For 17 crystals of space group R-3, the mean nearest-neighbour distance and density given below were obtained from r2SCAN calculations performed in the unnamed code.

```
crystal	mean nearest-neighbour distance (Å)	density (g/cm³)
HfNiO3	2.03	8.4
Lu3GaO6	2.06	9.0
CrCdF6	1.88	4.3
MnFeF6	1.91	3.3
CdTiO3	1.95	5.9
ScGa3O6	1.94	5.7
NaBiO3	2.15	6.5
ZrNiO3	2.04	5.8
TiNiO3	1.90	5.1
AlGaO3	1.88	5.3
TeSO6	1.70	5.6
La2ScFeO6	2.10	6.2
ScGaO3	1.97	5.1
HfCdO3	2.08	8.6
CoPtBr6	2.52	6.0
Sr2LaRuO6	2.11	5.7
AlCuC2O6	1.44	3.8
```

Across the table, density and mean nearest-neighbour distance tend to increase together: crystals with a higher density mostly have a larger mean nearest-neighbour distance. The tendency does not hold for HfNiO3 relative to Sr2LaRuO6: with 8.4 g/cm³ against 5.7 g/cm³, HfNiO3 has the higher density, but its mean nearest-neighbour distance of 2.03 Å is smaller than that of Sr2LaRuO6, 2.11 Å. Replacing one element by its heavier group homologue, as in TiNiO3 1.90 Å, ZrNiO3 2.04 Å, HfNiO3 2.03 Å, changes the mean nearest-neighbour distance in no single direction. The mean nearest-neighbour distance of CoPtBr6, 2.52 Å, is the largest mean nearest-neighbour distance in the set. At the other end lies AlCuC2O6, with 1.44 Å.